We ran LDA in FLEUR MaX-R8.1 on 16 crystals that contain gold. What came out is the Fermi velocities you see in the table. The structures weren't relaxed with the same method. That was done beforehand with PBE. The mean atomic mass isn't a calculated result. It follows straight from the formula. We cannot tell from these calculations whether each crystal can actually be made. Some exist only on paper.

```
crystal      structure  mean atomic mass (u)  mean Fermi velocity (×10⁵ m/s)
Al2Au     antifluorite                  83.6                           10.83
AlNiCuAu         F-43m                  86.5                            7.95
Mn2NiAu         P4/mmm                  91.4                            3.79
AuSbS2            C2/m                  95.7                            8.18
Zn2CuAu        Heusler                  97.8                           13.60
CuAuGe2          P-3m1                 101.4                            9.80
MgAu         CsCl type                 110.6                           13.36
NiAuSn2          P-3m1                 123.3                            6.89
Ni2AuIr           Pmmm                 126.6                            1.88
ZrInAuPd          P4mm                 127.4                            5.18
Ag2AuRu           Pmm2                 128.4                            3.53
CuAu            P4/mmm                 130.3                            9.32
Cd2AgAu        Heusler                 132.4                           14.18
CoAuPtSn         F-43m                 142.4                            2.30
AgAu2Sn          F-43m                 155.1                            9.66
LuAu         CsCl type                 186.0                            7.04
```

For the Fermi velocity, the two ends are Cd2AgAu at 14.18 ×10⁵ m/s and Ni2AuIr at 1.88 ×10⁵ m/s. Sort by the mean atomic mass and look at the Fermi velocity. It jumps around. No clear relation. The mean atomic mass of Ag2AuRu is 128.4 u. For CuAu it's 130.3 u. Almost the same. But the Fermi velocity is 3.53 ×10⁵ m/s for one and 9.32 ×10⁵ m/s for the other.